### Table of defect formation energy and outward shift of the neighbours for nitrogen vacancies

The data set covers 10 nitrogen vacancies. For each of them the defect formation energy and outward shift of the neighbours were calculated in the unnamed plane-wave code with PBE, and the results are listed in the table.

| crystal | crystal structure | defect | defect formation energy (eV) | mean outward shift of neighbours (Å) |
|---|---|---|---|---|
| ScInN2 | P4/mmm | N vacancy (next to 2 In and 4 Sc), cell of 31 atoms | 2.160 | 0.04 |
| Si3Ge3N8 | Imm2 | N vacancy (site 1 of 4), cell of 27 atoms | 3.600 | 0.01 |
| AlGaIn2N4 | Pm | N vacancy (site 3 of 4), cell of 31 atoms | 2.299 | 0.00 |
| Y2Sc3N5 | I4/mmm | N vacancy (next to 1 Sc and 5 Y), cell of 49 atoms | 2.966 | 0.08 |
| W6MoN7 | Cm | N vacancy (site 5 of 7), cell of 41 atoms | -0.494 | -0.04 |
| SiGe4SnN8 | P1 | N vacancy (site 2 of 8), cell of 27 atoms | 2.033 | -0.07 |
| Sc3AlN4 | I4/mmm | N vacancy (next to 1 Al and 5 Sc), cell of 31 atoms | 3.436 | 0.06 |
| Ge2SiN4 | Pm | N vacancy (site 8 of 8), cell of 41 atoms | 4.214 | -0.06 |
| AlN | – | N vacancy, sheet, cell of 31 atoms | 3.127 | -0.05 |
| AlGa2N3 | Cm | N vacancy (site 6 of 6), cell of 35 atoms | 4.571 | -0.04 |

In this table, the outward shift of the neighbours and the defect formation energy show no clear relation to each other. All defects are neutral, and their energies refer to atoms exchanged with the pure elements.